Distance to the site's neighbours, density of states near the Fermi level and change in volume per atom of point defects in crystals that contain gallium: calculated values

For 16 point defects in crystals that contain gallium, the distance to the site's neighbours, density of states near the Fermi level and change in volume per atom were calculated with VASP at the PBE level. The results are given in the table.

| crystal | crystal structure | defect | mean distance to neighbours (Å) | DOS within 0.4 eV of the Fermi level (states/eV per atom) | change in volume (%) |
|---|---|---|---|---|---|
| Ti2Ga | P6_3/mmc | Zn-doped, cell of 36 atoms | 2.82 | 1.12 | 0.00 |
| Hf5Ga3 | P6_3/mcm | 10% Nb | 3.22 | 0.67 | -1.47 |
| HfGa2Ag | P4/mmm | 12.5% Pt | 2.88 | 0.38 | -0.52 |
| MnGa4 | Im-3m | Mo-doped, cell of 30 atoms | 2.52 | 0.33 | 2.38 |
| Ta3Ga2 | P4/mbm | 25% Si | 2.63 | 0.32 | -1.37 |
| ZrGa3 | I4/mmm | 6.67% Al | 2.93 | 0.32 | -0.14 |
| GaInP2 | R-3m | Ge-doped, cell of 28 atoms | 2.69 | 0.31 | 4.49 |
| GaBi | zinc blende | Hg-doped, cell of 32 atoms | 2.89 | 0.18 | 0.59 |
| AlGaAsN | P3m1 | Sn-doped, cell of 36 atoms | 2.53 | 0.16 | 2.30 |
| GaIn2SbAs2 | P3m1 | Si-doped, cell of 24 atoms | 2.57 | 0.15 | -0.97 |
| AlGa3AsN3 | P3m1 | O-doped, cell of 32 atoms | 2.07 | 0.14 | 1.29 |
| Ga2SbAs | R3m | 14.3% Sn | 2.62 | 0.14 | -0.03 |
| AlGa3Sb3As | P3m1 | 8.33% Se | 2.66 | 0.12 | -0.64 |
| GaB2Sb2As | P3m1 | Zn-doped, cell of 24 atoms | 2.49 | 0.10 | 3.32 |
| Al3GaPN3 | P3m1 | Si-doped, cell of 32 atoms | 1.84 | 0.09 | -0.08 |
| Al2Ga2AsN3 | P3m1 | Zn-doped, cell of 32 atoms | 2.08 | 0.08 | -0.80 |

The highest density of states near the Fermi level in the table is found for Zn-doped Ti2Ga (1.12 states/eV per atom), and the lowest for Zn-doped Al2Ga2AsN3 (0.08 states/eV per atom). The distance to the site's neighbours and the density of states near the Fermi level are found to rise together in most cases.

A departure from this tendency is seen for AlGa3Sb3As with 8.33% Se and Mo-doped MnGa4. Although the distance to the site's neighbours of AlGa3Sb3As with 8.33% Se (2.66 Å) is larger than that of Mo-doped MnGa4 (2.52 Å), its density of states near the Fermi level is lower, at 0.12 states/eV per atom against 0.33 states/eV per atom. When the crystals are divided according to whether they contain arsenic, mean densities of states near the Fermi level of 0.13 states/eV per atom (for the 7 that do) and 0.41 states/eV per atom (for the others) are found.